Band gaps in crystals that contain antimony, calculated values

This entry gives band gaps for 8 crystals that contain antimony. The values come from SCAN0 calculations in VASP. The calculations use structures relaxed beforehand with r2SCAN. The column for mean atomic mass is not computed. It is taken from the chemical formula.

| crystal | structure | mean atomic mass (u) | band gap (eV) |
|---|---|---|---|
| LiCu2SbS4 | I-42m | 48 | 2.02 |
| ScSbO3 | R3m | 43 | 5.59 |
| ScAlSb2O6 | R3m | 41 | 5.36 |
| NaCu2SbS4 | I-42m | 50 | 2.17 |
| AlSbO3 | R3m | 39 | 5.25 |
| Cu2AgSbS4 | I-42m | 61 | 1.46 |
| AlGaIn2Sb4 | P-4m2 | 102 | 1.44 |
| Al3GaSb4 | R3m | 80 | 1.89 |

The band gap mostly runs against the mean atomic mass. A higher mean atomic mass tends to mean a smaller band gap. Compare ScSbO3 with AlSbO3. ScSbO3 has the higher mean atomic mass (43 u against 39 u), but its band gap is larger (5.59 eV against 5.25 eV).